In the table I have put together the density of states near the Fermi level and lattice parameter c of 6 crystals of space group P4/m. I calculated every value myself in GPAW at the PBE level.

| crystal | DOS within 0.2 eV of the Fermi level (states/eV per atom) | c (Å) |
|---|---|---|
| Al5Co4Ni | 0.55 | 2.8622 |
| FeCoMo4B4 | 0.57 | 3.1829 |
| Y4InPd4Bi | 0.64 | 3.7901 |
| Y4AlPd4Bi | 0.57 | 3.8730 |
| Y4Pd4SiBi | 0.60 | 3.8828 |
| Ta2Ga3 | 0.49 | 4.0247 |

I found the highest density of states near the Fermi level for Y4InPd4Bi, at 0.64 states/eV per atom, while the lowest belongs to Ta2Ga3, at 0.49 states/eV per atom. The lattice parameter c and the density of states near the Fermi level do not seem to be related in any clear way here. Averaged over the 3 crystals that contain palladium, the density of states near the Fermi level is 0.60 states/eV per atom. For the remaining crystals the average is 0.54 states/eV per atom.